# Data on crystals of space group P4/mmm that contain oxygen: Poisson's ratio, mean nearest-neighbour distance and elastic constant C33

The table below lists the Poisson's ratio, mean nearest-neighbour distance and elastic constant C33 of 7 crystals of space group P4/mmm that contain oxygen, calculated with SevenNet-0 in SevenNet 0.13.0.

| crystal | Poisson's ratio | mean nearest-neighbour distance (Å) | C33 (GPa) |
|---|---|---|---|
| SrCaTa2O6 | 0.3523 | 2.183 | 350.1 |
| NaLaZr2O6 | 0.3120 | 2.241 | 309.8 |
| NaLaHf2O6 | 0.2987 | 2.211 | 335.7 |
| NaLaTi2O6 | 0.2922 | 2.100 | 295.1 |
| La3Al2FeO9 | 0.2709 | 2.065 | 306.7 |
| Sr3MgO4 | 0.2406 | 2.322 | 159.9 |
| K2NbBiO6 | 0.2089 | 2.213 | 250.1 |

Crystals with a higher elastic constant C33 mostly have a higher Poisson's ratio as well. This does not hold for NaLaHf2O6 and NaLaZr2O6. The elastic constant C33 of NaLaHf2O6 is higher (335.7 GPa against 309.8 GPa), while its Poisson's ratio is lower (0.2987 against 0.3120). Replacing one element by the next heavier member of its group raises the elastic constant C33 each time: NaLaTi2O6 295.1 GPa, NaLaZr2O6 309.8 GPa, NaLaHf2O6 335.7 GPa.